## Table of formation energy, density and density of states near the Fermi level, crystals of space group P3m1

This entry records calculated formation energy, density and density of states near the Fermi level for 7 crystals of space group P3m1. All values were obtained with PBEsol as implemented in GPAW.

| crystal | formation energy (eV/atom) | density (g/cm³) | DOS within 0.2 eV of the Fermi level (states/eV per atom) |
|---|---|---|---|
| AlCoRh | −0.25 | 8.3 | 0.9 |
| TaAl | −0.01 | 10.1 | 0.7 |
| AlMo | 0.06 | 6.6 | 0.9 |
| In2PN | 0.06 | 5.7 | 0.1 |
| TiTa | 0.16 | 10.9 | 1.5 |
| AlBBiAs | 0.29 | 6.6 | 0.4 |
| GeSnC | 0.62 | 6.3 | 0.4 |

- Crystals with a higher density tend to have a higher density of states near the Fermi level as well.
- TaAl and AlMo run against this tendency. TaAl has the higher density of the two (10.1 g/cm³ against 6.6 g/cm³), yet its density of states near the Fermi level is lower (0.7 states/eV per atom against 0.9 states/eV per atom).
- TiTa shows the highest density, 10.9 g/cm³, whereas In2PN shows the lowest, 5.7 g/cm³.